Calculated band gap and effective electron mass for crystals of space group I-42m

Collected here are 7 crystals of space group I-42m together with their band gap and effective electron mass, as calculated in GPAW with PBE+D3(BJ). The crystal structures had been relaxed beforehand with a different method, PBEsol. The column with the mean atomic mass comes from the formula of each crystal, not from the calculations.

| crystal | band gap (eV) | mean atomic mass (u) | electron mass (mₑ) |
|---|---|---|---|
| MgZn3Te4 | 1.5 | 91.4 | 0.11 |
| MgZn3Se4 | 1.6 | 67.0 | 0.13 |
| Zn2GaCuS4 | 1.4 | 49.0 | 0.16 |
| Al4Sb3As | 1.1 | 68.5 | 0.18 |
| KNa2AsO4 | 3.8 | 28.0 | 0.46 |
| KTl2AsO4 | 0.6 | 73.3 | 0.50 |
| KLi2AsO4 | 4.3 | 24.0 | 0.55 |

Crystals with a larger band gap tend to have a lower mean atomic mass. MgZn3Te4 and Al4Sb3As provide a counterexample. The band gap of MgZn3Te4 is larger (1.5 eV against 1.1 eV), but the mean atomic mass of MgZn3Te4 is higher (91.4 u against 68.5 u).